Electron affinity and minimum direct gap across films with (010) faces that contain sulfur

The table lists the electron affinity and minimum direct gap of 18 films with (010) faces that contain sulfur, calculated with r2SCAN in VASP.

| crystal | crystal structure | film | electron affinity (eV) | minimum direct gap (eV) |
|---|---|---|---|---|
| HfTiS4(010) | Cmmm | 8.4 Å | 5.9 | 0.71 |
| TaTlS3(010) | Pnma | 3.5 Å | 5.0 | 1.60 |
| Cu2SnS3(010) | Cc | 5.8 Å | 4.9 | 0.56 |
| In3BiS6(010) | P2_1/m | 7.7 Å | 4.7 | 1.70 |
| InAgS2(010) | Pna2_1 | 16.3 Å | 4.7 | 1.32 |
| ZnCd2Hg3Te3S3(010) | Cm | 13.0 Å | 4.7 | 0.85 |
| Cu2GeS3(010) | Cc | 16.7 Å | 4.5 | 0.70 |
| Cd3SeS2(010) | Imm2 | 12.6 Å | 4.4 | 1.68 |
| ZnCdSeS(010) | Pmc2_1 | 14.1 Å | 4.0 | 1.86 |
| BiSI(010) | Pnma | 8.3 Å | 3.9 | 2.46 |
| InCuSeS(010) | Cc | 4.0 Å | 3.8 | 1.74 |
| Cd4TeSeS2(010) | Cm | 6.4 Å | 3.8 | 2.14 |
| AlGaS3(010) | Cc | 6.4 Å | 3.6 | 2.60 |
| MgCd4Te4S(010) | Cm | 6.9 Å | 3.6 | 2.12 |
| MgZn2CdS4(010) | Cm | 3.9 Å | 3.1 | 3.45 |
| SnPb4S5(010) | Immm | 5.8 Å | 2.6 | 1.79 |
| TlBS3(010) | P2_1/c | 5.9 Å | 2.4 | 2.80 |
| BaSnS2(010) | P2_1/c | 6.2 Å | 1.6 | 2.51 |

At 3.45 eV, the minimum direct gap of MgZn2CdS4(010) is the largest in the table. At 0.56 eV, that of Cu2SnS3(010) is the smallest. Crystals with a larger electron affinity mostly have a smaller minimum direct gap. TaTlS3(010) and Cu2GeS3(010) are an exception. With 5.0 eV against 4.5 eV, TaTlS3(010) has the larger electron affinity, yet its minimum direct gap of 1.60 eV is larger than the 0.70 eV of Cu2GeS3(010). Of the crystals, 3 contain copper. Their mean minimum direct gap is 1.00 eV, against 1.97 eV for the others.